## Young's modulus, elastic constant C33, bulk modulus and density of crystals of four elements

We calculated the Young's modulus, elastic constant C33, bulk modulus and density of 15 crystals of four elements with PET-OMat-S, using UPET. The results are summarized in the table.

\begin{tabular}{lrrrr}
\hline
crystal & Young's modulus (GPa) & C33 (GPa) & bulk modulus (GPa) & density (g/cm³) \\
\hline
Hf8Al2C3N3 (P3m1) & 293.62 & 314.35 & 178 & 11.4 \\
ScAl2FeO6 (P-3m1) & 261.10 & 306.79 & 193 & 4.0 \\
Al3CoNiRu (P4mm) & 240.91 & 294.74 & 171 & 6.7 \\
Mn3ZnAl5Cu3 (P4mm) & 167.51 & 144.69 & 127 & 5.8 \\
Li2NbBiO6 (R3) & 159.69 & 205.03 & 104 & 5.9 \\
Li2BiSbO6 (P4/m) & 148.88 & 333.72 & 117 & 5.9 \\
TiCoRu3Si10 (R3m) & 129.20 & 278.58 & 148 & 5.1 \\
Ga2InBAs4 (P3m1) & 84.17 & 151.56 & 64 & 5.2 \\
Cr2Pt2SnSb (R3m) & 77.85 & 160.97 & 114 & 10.2 \\
AlGaAuP3 (P3m1) & 75.76 & 136.61 & 79 & 5.1 \\
LiLa2NiSb4 (P-4m2) & 75.40 & 70.38 & 61 & 6.9 \\
YCd4SbO4 (P4/mmm) & 73.88 & 100.61 & 75 & 6.5 \\
Ce2GaSb4As (I4mm) & 57.11 & 83.83 & 61 & 7.6 \\
Li4CuAgBi2 (R3m) & 39.16 & 89.07 & 42 & 6.8 \\
Cs3NbAl2Si3 (P-62m) & 37.00 & 37.90 & 30 & 3.4 \\
\hline
\end{tabular}

In most cases, a crystal whose elastic constant C33 is higher also has a higher bulk modulus. The trend does not hold for Li2NbBiO6 and Mn3ZnAl5Cu3. Although Li2NbBiO6 has a higher elastic constant C33 (205.03 GPa versus 144.69 GPa), its bulk modulus is lower, at 104 GPa compared with 127 GPa.

The same kind of exception appears for Li2BiSbO6 and Al3CoNiRu. Of the two, Li2BiSbO6 has the higher elastic constant C33, 333.72 GPa against 294.74 GPa, but its bulk modulus is lower: 117 GPa against 171 GPa for Al3CoNiRu. The highest elastic constant C33 in the table belongs to Li2BiSbO6, at 333.72 GPa, and the lowest to Cs3NbAl2Si3, at 37.90 GPa.